# Calculated band gaps of crystals of space group Cmc2_1

For 11 crystals of space group Cmc2_1, I calculated the band gaps with PBE in CP2K. The results are in the table below. I should add that the mean atomic mass comes from the formula, not from the calculations.

```
crystal   mean atomic mass (u)  band gap (eV)
AlB2N3                    15.1          4.368
TiO2                      26.6          3.200
Si2P2O                    26.8          1.530
InB2N3                    29.7          0.644
Ti2SN2                    31.2          1.291
LiGe2N3                   32.4          2.745
TaAlO4                    45.3          3.592
GaIn2N3                   56.9          0.200
SiGe3Sn2                  80.6          0.000
NiRu3                     90.5          0.000
TaMo3As4                  96.1          0.000
```

The 3 crystals that contain oxygen have a mean band gap of 2.774 eV, the others one of 1.156 eV. Crystals with a higher mean atomic mass tend, on the whole, to have a smaller band gap. For TaAlO4 and Si2P2O the tendency is reversed. The mean atomic mass is 45.3 u for TaAlO4 and 26.8 u for Si2P2O, while the band gap is 3.592 eV and 1.530 eV, so that the band gap of TaAlO4 is larger despite its higher mean atomic mass.